**Data set: lattice parameter a, density and band gap of crystals of space group Pa-3**

The table below gives calculated lattice parameter a, density and band gap for 10 crystals of space group Pa-3, obtained with rev-vdW-DF2 as implemented in CP2K. The column giving mean atomic mass is obtained from each formula and is not an outcome of the calculations.

```
crystal  mean atomic mass (u)  a (Å)  density (g/cm³)  band gap (eV)
N                          14  5.553              1.1           7.33
Te2C                       89  7.596              4.0           1.32
RuS2                       55  5.646              6.1           0.49
GeN2                       34  4.750              6.2           2.14
PdSe2                      88  6.266              7.1           0.00
PdTe2                     121  6.731              7.9           0.00
PtP2                       86  5.752              9.0           1.08
WSe2                      114  6.237              9.4           0.00
PtSb2                     146  6.593             10.2           0.00
PtBi2                     204  6.872             12.5           0.00
```

Te2C has the largest lattice parameter a of all entries, at 7.596 Å. At the other end is GeN2, with 4.750 Å. As a rule, though not without exception, a higher mean atomic mass is accompanied by a larger lattice parameter a in this set. One counter-example is PtSb2, whose mean atomic mass of 146 u is higher than the 89 u of Te2C. Even so, its lattice parameter a is smaller, at 6.593 Å compared with 7.596 Å.